This memo collects calculated maximum gap near the Fermi level and maximum atomic spin moment for 12 point defects in crystals that contain chlorine. The calculations were run with PBE in GPAW. Structural relaxation was done in advance with PBEsol, and these calculations start from the relaxed structures.

```
crystal       crystal structure                                                                 defect  max. gap near the Fermi level (eV)  max. spin moment of an atom (μB)
LiCl                       Immm  Cl vacancy, +1.5% biaxial strain in the (110) plane, cell of 53 atoms                               3.925                             0.014
Li3ClO                    Pm-3m                                             Te-doped, cell of 40 atoms                               3.918                             0.213
KCl                   rock salt                                             Se-doped, cell of 32 atoms                               3.894                             0.351
CsCl                  CsCl type                                      Cl interstitial, cell of 33 atoms                               3.454                             0.229
Li5AgCl6                  P-3m1                                              S-doped, cell of 48 atoms                               3.051                             0.306
Li6MgCl8                  Fm-3m                                             Co-doped, cell of 30 atoms                               2.742                             1.772
NaClO4                     Cmcm                                           Cl vacancy, cell of 35 atoms                               2.449                             0.502
KNa4Cl5                    Immm                                       H interstitial, cell of 31 atoms                               2.092                             0.226
ZrHfN2Cl2                     –                                      In-doped, sheet, cell of 24 atoms                               1.617                             0.224
Na3ClO                    Pm-3m                                                                  25% P                               1.152                             0.291
ScTeCl                        –                                                        14.3% Si, sheet                               0.662                             0.209
Cs2Ge2Br3Cl3                 Cm                             Cl vacancy (1-fold site), cell of 29 atoms                               0.559                             0.160
```

- The largest maximum gap near the Fermi level in the table belongs to the Cl vacancy in LiCl (3.925 eV), and the smallest belongs to the Cl vacancy in Cs2Ge2Br3Cl3 (0.559 eV).
- There is no clear connection between the maximum atomic spin moment and the maximum gap near the Fermi level of these crystals.
- The mean maximum gap near the Fermi level is 3.409 eV for the 4 crystals that contain lithium, and 1.985 eV for all the others.